## Notes on crystals of three elements: minimum optical phonon frequency, elastic constant C13, shear modulus and elastic constant C33

This table gives the minimum optical phonon frequency, elastic constant C13, shear modulus and elastic constant C33 of 12 crystals of three elements. The values are results of calculations with SevenNet-l3i5 in SevenNet.

```
crystal    structure  min. optical phonon at Γ (cm⁻¹)  C13 (GPa)  shear modulus (GPa)  C33 (GPa)
CoCu3Sn4       P-3m1                            58.65         72                16.93      134.1
Sn5Te2S3        R-3m                           -79.56         40                17.34       63.9
Si6SnPb        P-42m                            65.17         40                26.42       79.0
AlCuRu2        I-4m2                            87.17        186                33.53      256.8
MnSbO3      P6_3/mmc                          -122.21        108                43.04      189.0
Sc2Zn3O6         R3m                            63.27         83                50.37      233.7
Fe3Ni3Pt2      P-4m2                            38.98        152                50.73      243.4
Ru8Si7Ge          R3                            80.36         64                54.28      247.2
NbMoN           P3m1                           108.06        208                57.45      372.1
Co5CuRu        P-6m2                            30.10        121                71.30      328.7
Co3Ni2Pd       P-3m1                            63.50        175                78.52      433.8
ZrTaN2           P-6                           110.65        149               104.42      525.4
```

- On the whole, the elastic constant C33 is higher where the elastic constant C13 is higher. This is a tendency, not a law.
- AlCuRu2 is an exception. Its elastic constant C13 is higher than that of ZrTaN2 (186 GPa against 149 GPa). Yet its elastic constant C33, 256.8 GPa, is lower than that of ZrTaN2, 525.4 GPa.
- MnSbO3 is a further exception. Its elastic constant C13 is higher than that of Ru8Si7Ge, 108 GPa against 64 GPa. Yet its elastic constant C33 is lower, 189.0 GPa against 247.2 GPa.

A negative entry among the phonon frequencies marks an imaginary frequency. Its presence indicates that the structure, as given, is not stable.